This section reports Young's modulus, Debye temperature and elastic constant C12 of 9 crystals that contain carbon, computed with PET-OMAD-S in UPET.

```
crystal	structure	Young's modulus (GPa)	elastic Debye temperature (K)	C12 (GPa)
VMoC2	R-3m	389.90	705.28	195
Ta2VC3	P-3m1	434.97	574.69	174
ZrWC	P3m1	204.37	359.79	118
NbV5C3	P31m	226.15	547.89	114
Nb5Al2C3	R-3m	273.62	559.37	87
HfTaAlC	P-3m1	249.71	406.41	82
TaSi2C3	I-4m2	216.30	521.46	78
HfSiC2	P-4m2	151.52	392.07	62
Ge4SnC	I-4m2	83.39	286.42	56
```

In general, the Young's modulus is higher where the elastic constant C12 is higher. The relation is a tendency, not a rule. ZrWC and HfTaAlC do not follow this tendency. ZrWC has the higher elastic constant C12 (118 GPa against 82 GPa), but its Young's modulus (204.37 GPa) is lower than that of HfTaAlC (249.71 GPa). A mean elastic constant C12 of 161 GPa is found for the 3 crystals that contain vanadium, and one of 80 GPa for the rest. VMoC2 has the highest elastic constant C12 in this set (195 GPa). The lowest value is that of Ge4SnC (56 GPa).